**Calculated mean nearest-neighbour distance and energy above the bulk for sheets that contain phosphorus**

The mean nearest-neighbour distance and energy above the bulk of 8 sheets that contain phosphorus were calculated with PBE+D3(BJ), using GPAW, and are collected in the table.

<table>
<tr><th>crystal</th><th>form</th><th>mean nearest-neighbour distance (Å)</th><th>energy above the bulk (J/m²)</th></tr>
<tr><td>MoPBr</td><td>2 layers</td><td>2.50</td><td>1.10</td></tr>
<tr><td>Ge2P2Te</td><td>single layer</td><td>2.43</td><td>0.65</td></tr>
<tr><td>Zn2PI</td><td>4 layers</td><td>2.40</td><td>0.34</td></tr>
<tr><td>AuAsP2Se7</td><td>single layer</td><td>2.25</td><td>0.34</td></tr>
<tr><td>Zn2PBr</td><td>single layer</td><td>2.37</td><td>0.30</td></tr>
<tr><td>TiPI</td><td>2 layers</td><td>2.57</td><td>0.64</td></tr>
<tr><td>ZrPtP2F2</td><td>2 layers</td><td>2.15</td><td>0.37</td></tr>
<tr><td>Pt2PBr</td><td>3 layers</td><td>2.46</td><td>0.56</td></tr>
</table>

In most cases, the mean nearest-neighbour distance is larger where the energy above the bulk is higher. ZrPtP2F2 and Zn2PBr depart from this tendency. ZrPtP2F2 has the higher energy above the bulk (0.37 J/m² against 0.30 J/m²), yet its mean nearest-neighbour distance (2.15 Å) is smaller than that of Zn2PBr (2.37 Å). The mean nearest-neighbour distance of TiPI, 2.57 Å, is the largest mean nearest-neighbour distance in the set. At the other end lies ZrPtP2F2, with 2.15 Å.